Listed: density, band gap, mean nearest-neighbour distance and formation energy of 13 crystals of 5 elements, computed with PBEsol in Quantum ESPRESSO.

```
crystal,density (g/cm³),band gap (eV),mean nearest-neighbour distance (Å),formation energy (eV/atom)
BaSrHf2Pt4Bi4 (R3m),11.7,0.000,2.78,-0.7157
NiPd2PtSi3Ge (Pm),9.1,0.000,2.38,-0.5904
HfZnCdSnO6 (R3),7.9,2.214,2.05,-2.0841
ZrHfTiNbSi4 (Pm),6.8,0.000,2.52,-0.8524
LaYTaNbO8 (P2),6.8,3.527,1.99,-3.2821
LiTaNbHO6 (R3),6.6,2.898,1.75,-2.3276
BaSrZrRuO6 (Pmmm),6.4,0.000,2.16,-2.6212
ScZn2GaIn2O8 (Pm),5.9,1.605,1.99,-1.9879
KSrZrNbO6 (P4/nmm),5.0,1.040,2.17,-2.9798
CsRbMnHgF6 (F-43m),4.9,1.296,2.22,-2.3656
AlGa2InP2N2 (P2),4.7,0.000,2.10,-0.3012
Rb2BaMgP2O8 (P-3m1),4.5,5.221,1.85,-2.6026
Al4Cu2AsPSe4 (C222),4.3,0.770,2.38,-0.5562
```

Averaged over the 7 crystals that contain oxygen, the band gap is 2.358 eV. Over the remaining crystals it is 0.344 eV. A tendency is seen: as the band gap rises, the mean nearest-neighbour distance mostly falls. Against this trend, the mean nearest-neighbour distance of CsRbMnHgF6 (2.22 Å) is larger than that of AlGa2InP2N2 (2.10 Å), even though the band gap of CsRbMnHgF6 (1.296 eV) is larger than that of AlGa2InP2N2 (0.000 eV).